Calculated Young's modulus, transverse speed of sound and density for a set of crystals of three elements

The Young's modulus, transverse speed of sound and density shown below for 14 crystals of three elements were calculated with PBE, with every run done in the unnamed plane-wave code.

| crystal | Young's modulus (GPa) | transverse speed of sound (km/s) | density (g/cm³) |
|---|---|---|---|
| Ti2AlN3 (C2/m) | 445.36 | 6.106 | 4.91 |
| B3P2N (Cmc2_1) | 443.58 | 7.911 | 3.12 |
| Ti3GeO8 (P2/m) | 284.92 | 4.959 | 4.56 |
| TiAlRu2 (Heusler) | 244.28 | 3.388 | 8.15 |
| Y2Si2O7 (P2_1/c) | 162.24 | 3.978 | 3.96 |
| ZrTiGe (Cmcm) | 159.22 | 3.131 | 6.33 |
| TiVSi2 (Pmmm) | 151.83 | 3.501 | 4.66 |
| TiSnO4 (I-4m2) | 125.15 | 3.051 | 4.90 |
| Ti2CdPb (Pmmm) | 111.14 | 2.228 | 8.67 |
| MgCo2O3 (P3m1) | 75.07 | 2.454 | 4.46 |
| Sn3Se2S (Immm) | 73.21 | 2.277 | 5.63 |
| TaInO3 (R32) | 64.51 | 1.754 | 7.48 |
| In4Br3Cl (Cm) | 14.10 | 1.105 | 4.52 |
| Cs2HfCl6 (Fm-3m) | 10.63 | 1.087 | 3.50 |

At the two ends of the Young's modulus range stand Ti2AlN3, at the top with 445.36 GPa, and Cs2HfCl6, at the bottom with 10.63 GPa. On the whole, the higher the Young's modulus, the higher the transverse speed of sound. The rule does not hold for every pair. Although Ti2AlN3 has the higher Young's modulus (445.36 GPa, compared with 443.58 GPa for B3P2N), its transverse speed of sound of 6.106 km/s is lower than the 7.911 km/s of B3P2N.